For 6 crystals of space group P3m1 that contain tin, lattice parameter a and band gap were calculated with RPBE in GPAW 26.7.0. The table sums up what came out. The mean atomic mass column is worked out from the formula and is not an output of the calculations.

| crystal | a (Å) | mean atomic mass (u) | band gap (eV) |
|---|---|---|---|
| Si5Sn | 4.03 | 43.19 | 0.21 |
| Si4GeSn | 4.07 | 50.61 | 0.26 |
| AuPd3SnBi | 4.72 | 140.65 | 0.00 |
| InAuPd3Sn | 4.66 | 124.96 | 0.00 |
| MgSnTeSe | 4.98 | 87.40 | 0.60 |
| SiSn3 | 4.52 | 96.05 | 0.00 |

In most cases a higher mean atomic mass goes along with a larger lattice parameter a. Compare InAuPd3Sn with MgSnTeSe: InAuPd3Sn has the higher mean atomic mass, 124.96 u against 87.40 u, and still its lattice parameter a is smaller, 4.66 Å against 4.98 Å. Of all the crystals listed, MgSnTeSe has the largest lattice parameter a (4.98 Å) and Si5Sn the smallest (4.03 Å).

As usual with this kind of calculation, it is not clear that every crystal here can be made. Some exist only on paper.